### Results for elemental crystals: density and volume per atom

The density and volume per atom of 9 elemental crystals were obtained from PBEsol calculations performed with CP2K and are collected in the table.

```
crystal  structure  density (g/cm³)  volume per atom (Å³)
Mg             hcp             1.74                  23.2
Cl          P2_1/c             2.27                  25.9
P             R-3m             3.19                  16.1
Ge            Fmmm             6.18                  19.5
Ge            Cmcm             6.27                  19.2
Ga          P2_1/m             6.31                  18.3
Zn             hcp             7.35                  14.8
Pd            R-3m            11.92                  14.8
Au            R-3m            18.54                  17.6
```

Crystals with a larger volume per atom tend to have a lower density. Not every pair fits. For Ge (Cmcm) the volume per atom is 19.2 Å³ and the density is 6.27 g/cm³. For P they are 16.1 Å³ and 3.19 g/cm³. The density of Ge (Cmcm) is higher, although its volume per atom is larger. For Ge (Cmcm), the volume per atom is larger than for P, yet the density is higher. This follows from the heavier atoms of Ge (Cmcm), with a mean atomic mass of 72.6 u against 31.0 u. Since density equals mean atomic mass divided by volume per atom, the larger volume is more than compensated. Among the crystals listed, the density is highest for Au, at 18.54 g/cm³, and lowest for Mg, at 1.74 g/cm³.